This table contains 11 germanium interstitials. Their defect formation energy, density of states near the Fermi level and maximum shift of a host atom were computed in the unnamed plane-wave code with PBEsol.

| crystal | crystal structure | defect | defect formation energy (eV) | DOS within 0.4 eV of the Fermi level (states/eV per atom) | max. shift of a host atom (Å) |
|---|---|---|---|---|---|
| MgGeSbN | P3m1 | Ge interstitial, cell of 37 atoms | 0.936 | 0.14 | 3.707 |
| Si4GeSn5 | R3m | Ge interstitial, cell of 31 atoms | 1.291 | 0.36 | 2.904 |
| PdGe | Pnma | Ge interstitial, cell of 33 atoms | 2.932 | 0.32 | 1.997 |
| Si8Ge5Sn | R3m | Ge interstitial, cell of 43 atoms | 2.004 | 0.15 | 1.942 |
| SiGe6Sn | P3m1 | Ge interstitial, cell of 33 atoms | 2.089 | 0.18 | 1.792 |
| Si4GeC3 | Amm2 | Ge interstitial, cell of 49 atoms | 4.156 | 0.11 | 1.351 |
| Ge | R-3 | Ge interstitial, cell of 33 atoms | 2.141 | 0.27 | 1.072 |
| Si5Ge5SnC | Pm | Ge interstitial, cell of 25 atoms | 0.721 | 0.13 | 0.788 |
| Si6GeC5 | Pmm2 | Ge interstitial, cell of 49 atoms | 4.704 | 0.10 | 0.762 |
| Th2SiGe | Pmc2_1 | Ge interstitial, cell of 33 atoms | 1.907 | 0.71 | 0.569 |
| SiGe2Sn | Pmn2_1 | Ge interstitial, cell of 33 atoms | 2.905 | 0.23 | 0.249 |

Of all entries, the Ge interstitial in Th2SiGe has the highest density of states near the Fermi level, at 0.71 states/eV per atom, while the Ge interstitial in Si6GeC5 has the lowest, at 0.10 states/eV per atom. In this set, the density of states near the Fermi level and the defect formation energy appear to be unrelated. All defects are neutral. Their energies are given for atoms exchanged with the pure elements.